Computed minimum direct gap, electron affinity and ionisation energy of films that contain tellurium

Here you find 9 films that contain tellurium. For each of them, the minimum direct gap, electron affinity and ionisation energy were calculated with PBEsol in PySCF, and the table shows the results. Before these calculations, the structures had been relaxed with another method, PBE.

```
crystal            crystal structure    film  minimum direct gap (eV)  electron affinity (eV)  ionisation energy (eV)
BaTe(110)                  rock salt  17.5 Å                     1.21                    2.19                    3.40
ZnTe(11-20)                 wurtzite   4.4 Å                     2.82                    2.77                    5.59
SnPb2TeS2(11-20)                P3m1   8.7 Å                     1.04                    3.43                    4.32
GeSn2Te2Se(11-20)               P3m1   4.3 Å                     1.00                    3.90                    4.80
AlCuTe2(110)                   I-42d   8.6 Å                     1.24                    4.07                    5.02
CdTe(10-10)                 wurtzite  12.1 Å                     1.20                    4.09                    5.30
GeTe(11-20)                      R3m   8.4 Å                     0.76                    4.09                    4.80
Cd3Te2Se(010)                   Imm2  20.6 Å                     0.81                    4.45                    5.26
Hg3TeSeS(11-20)                 P3m1   6.7 Å                     0.76                    4.47                    5.23
```

On the whole, the minimum direct gap falls as the electron affinity rises: where the electron affinity is larger, the minimum direct gap is mostly smaller. One exception is AlCuTe2(110), whose electron affinity of 4.07 eV is larger than the 3.43 eV of SnPb2TeS2(11-20), whilst its minimum direct gap, 1.24 eV, is larger than 1.04 eV.